The table below lists the band gap and electron affinity of 15 sheets that contain hafnium, all calculated with rev-vdW-DF2 in CP2K 2026.2.

```
crystal,form,band gap (eV),electron affinity (eV)
Hf3TiSe8,single layer,0.189,5.38
ZrHfSe4,2 layers,0.417,5.35
HfSnS4,single layer,0.210,6.55
ZrHfO4,2 layers,4.385,3.74
ZrHf3S8,single layer,1.189,5.43
ZrHf3SeS7,single layer,0.967,5.50
ZrHf3Se8,single layer,0.526,5.26
ZrHf3Se6S2,single layer,0.547,5.37
HfPtS4,2 layers,0.932,5.31
HfS3,single layer,1.181,5.01
ZrHf3Se5S3,single layer,0.537,5.42
HfTiN2Cl2,single layer,1.173,5.43
HfSeS,single layer,0.831,5.17
HfS2,3 layers,1.209,5.34
ZrHfS4,single layer,1.113,5.50
```

ZrHfO4 has the largest band gap in the table, 4.385 eV, while Hf3TiSe8 has the smallest, 0.189 eV. This set of crystals reveals no clear connection between the electron affinity and the band gap.